## Calculated gap between filled and empty levels and outward shift of the neighbours for point defects in crystals that contain magnesium

The following table contains calculated values: the gap between filled and empty levels and outward shift of the neighbours of 11 point defects in crystals that contain magnesium, obtained with r2SCAN in the unnamed plane-wave code.

\begin{tabular}{lrrrr}
\hline
crystal & crystal structure & defect & gap between filled and empty levels (eV) & mean outward shift of neighbours (Å) \\
\hline
MgZn2Te3 & Cm & Mg vacancy (site 1 of 2), cell of 35 atoms & 0.0 & -0.218 \\
MgCdSeS & P3m1 & Cd vacancy, cell of 35 atoms & 0.0 & -0.181 \\
Mg2Cd3Se4S & Imm2 & Cd vacancy (next to 1 S and 3 Se), cell of 29 atoms & 0.0 & -0.069 \\
Mg3AlGaO6 & R3m & O vacancy (site 3 of 6), cell of 43 atoms & 2.1 & -0.069 \\
Mg2SnPbSe4 & Pmm2 & Se vacancy (site 2 of 4), cell of 31 atoms & 0.6 & -0.056 \\
Mg5Zn2O7 & C2/m & O vacancy (next to 5 Mg and 1 Zn), cell of 55 atoms & 2.7 & -0.016 \\
MgO & wurtzite & O vacancy, cell of 47 atoms & 2.4 & 0.005 \\
MgTiO3 & – & Mg-on-Ti antisite, sheet, cell of 30 atoms & 0.1 & 0.095 \\
MgAl2O4 & spinel & Al vacancy, cell of 27 atoms & 0.0 & 0.201 \\
MgS & P3m1 & Mg vacancy (site 3 of 8), cell of 63 atoms & 0.4 & 0.223 \\
Mg2V2O7 & C2/m & O vacancy (4-fold site), cell of 32 atoms & 0.3 & 0.232 \\
\hline
\end{tabular}

For the 6 crystals that contain oxygen, the gap between filled and empty levels averages 1.3 eV, against 0.2 eV for the other crystals. The outward shift of the neighbours does not follow the gap between filled and empty levels in any evident way here.